The table below lists 10 crystals that contain sulfur with their minimum optical phonon frequency, formation energy and minimum direct gap. All values were calculated with rev-vdW-DF2 in Quantum ESPRESSO 7.5.

```
crystal    structure  min. optical phonon at Γ (cm⁻¹)  formation energy (eV/atom)  minimum direct gap (eV)
Al2SeS           R3m                               74                      −0.877                      2.3
Al2SeS         P-3m1                               23                      −0.866                      2.3
WS2         P6_3/mmc                               26                      −0.966                      1.8
GaInS2            Cm                               78                      −0.631                      1.6
WMoS4          P-6m2                               29                      −1.008                      1.5
MgSnS2          P4mm                               68                      −0.805                      1.2
WMoSe2S2       P-6m2                               25                      −0.813                      1.1
PtSnSe2S2         Cm                               82                      −0.424                      1.0
TiPtSe2S2         Cm                               92                      −0.827                      0.6
In2SeS         P-3m1                               18                      −0.543                      0.4
```

- TiPtSe2S2 comes out on top in minimum optical phonon frequency, at 92 cm⁻¹, while In2SeS sits at the bottom with 18 cm⁻¹.
- Sorting by minimum optical phonon frequency does not bring any clear order into formation energy for this set.
- Crystals that contain tungsten (3 of them) have a mean minimum optical phonon frequency of 27 cm⁻¹, whereas the other crystals average 62 cm⁻¹.

Calculations of this kind do not tell us whether all of these crystals can actually be made. Some of them exist only on paper.